Calculations with PBE+D3(BJ) in CP2K were carried out for 10 crystals that contain calcium. The table gives the resulting minimum optical phonon frequency, volume per atom and maximum zone-centre phonon frequency without LO shift. The mean atomic mass is derived from the formula alone and does not come from the calculations.

```
crystal     structure  min. optical phonon at Γ (cm⁻¹)  volume per atom (Å³)  mean atomic mass (u)  max. phonon at Γ, no LO shift (cm⁻¹)
SrCaGe2O6      P4/mmm                             95.7                  11.1                  36.9                                731.91
CaAgAs          P-62m                             80.5                  20.9                  74.3                                244.15
Ca2Hg3Si         R-3m                            −28.9                  23.2                 118.3                                234.25
BaCaO2           R-3m                           −179.7                  25.6                  52.4                                533.30
Ca2Hg3Sn         R-3m                            −39.4                  25.9                 133.4                                164.89
Ca2Si            Pnma                             96.9                  27.0                  36.1                                269.11
CaIn2Si2         P4mm                             36.6                  27.4                  65.2                                335.13
CaPb3      Cu3Au type                             44.4                  29.1                 165.4                                155.30
Ca2ZnBi2         Ibam                             45.0                  29.5                 112.7                                194.82
SrCaPI           Pmm2                             20.3                  41.4                  71.4                                301.71
```

Crystals with a higher maximum zone-centre phonon frequency without LO shift tend to have a lower mean atomic mass. BaCaO2 and Ca2Si run against this tendency. BaCaO2 has the higher maximum zone-centre phonon frequency without LO shift of the two (533.30 cm⁻¹ against 269.11 cm⁻¹), yet its mean atomic mass is higher (52.4 u against 36.1 u). Of the crystals in the table, SrCaGe2O6 has the highest maximum zone-centre phonon frequency without LO shift (731.91 cm⁻¹) and CaPb3 the lowest (155.30 cm⁻¹).

For clarity: imaginary phonon frequencies are recorded in the table as negative numbers. A structure with such frequencies is not stable in the form considered.